# Table of maximum atomic spin moment and gap between filled and empty levels for point defects in crystals that contain oxygen

For each of 20 point defects in crystals that contain oxygen, the maximum atomic spin moment and gap between filled and empty levels were calculated with vdW-DF-cx in SIESTA 5.4.2 and entered in the table below. The structures used here come from an earlier relaxation carried out with PBEsol.

```
crystal,crystal structure,defect,max. spin moment of an atom (μB),gap between filled and empty levels (eV)
CaCdC2O6,R-3,"B-doped, cell of 40 atoms",0.20,0.00
MgZn5O6,P3m1,"Cu-doped, cell of 36 atoms",0.55,0.00
Na2TaNbO6,R3,"Hf-doped, cell of 40 atoms",0.11,0.00
CoAgO2,P6_3/mmc,"Co vacancy, cell of 31 atoms",0.54,0.00
CsNbWO6,Imma,"Cs vacancy, cell of 35 atoms",0.14,0.00
Y2Mn2O7,Fd-3m,"Mn vacancy, cell of 43 atoms",2.61,0.00
Rh2O3,R-3c,"Ni-doped, cell of 40 atoms",0.97,0.00
ZnCr2O4,spinel,"N-doped, cell of 28 atoms",2.79,0.00
NiO,R-3m,"Ni vacancy, cell of 27 atoms",1.27,0.00
WO3,P2_1/c,8.33% N,0.62,0.00
Zr3HfO8,P-4m2,"Nb-doped, cell of 48 atoms",0.74,0.00
YScTa2O8,P2,"Sc-on-Ta antisite (site 2 of 2), cell of 24 atoms",0.45,0.00
MgNi4O8,R-3m,3.12% N,1.36,0.00
TaAlO4,Cmmm,"W-doped, cell of 24 atoms",0.50,0.06
NaHO,P2_1/m,"H vacancy, cell of 23 atoms",0.82,0.09
LaYO3,P3m1,"Pb-doped, cell of 30 atoms",0.22,0.10
KYSO,Pmm2,"K vacancy, cell of 31 atoms",0.41,0.32
BPO4,I-4,"B vacancy, cell of 29 atoms",0.59,0.43
Al2O3,R-3c,"As-doped, cell of 40 atoms",0.55,0.57
MgCO3,R-3c,"N-doped, cell of 30 atoms",0.76,1.05
```

N-doped ZnCr2O4 shows the largest maximum atomic spin moment in the table (2.79 μB), Hf-doped Na2TaNbO6 the smallest (0.11 μB). Whether the maximum atomic spin moment is high or low tells little about the gap between filled and empty levels of these crystals.